For each of 11 crystals of three elements, the table lists the volume per atom and net spin moment per atom. These are computed values, obtained with PBEsol as implemented in the unnamed plane-wave code.

| crystal | structure | volume per atom (Å³) | net moment per atom (μB) |
|---|---|---|---|
| Mn3PO7 | R3m | 11.5 | 1.09 |
| VAsH | Cmmm | 11.9 | 0.00 |
| Co3Ni3Sn2 | Pmm2 | 12.4 | 0.42 |
| FeNiB | Ima2 | 8.6 | 0.69 |
| Mn3Cd2Te5 | R3m | 31.9 | 1.50 |
| Zr3HfMn8 | P3m1 | 13.7 | 0.31 |
| Co9CuAg2 | Pm | 11.6 | 1.20 |
| V3GeS8 | Immm | 17.8 | 0.12 |
| TaMnB2 | Amm2 | 9.7 | 0.41 |
| VCrO4 | Pmn2_1 | 10.4 | 0.50 |
| Fe2PtRu | P4/mmm | 12.9 | 1.43 |

Sorting the crystals by net spin moment per atom does not bring the volume per atom into any recognisable order.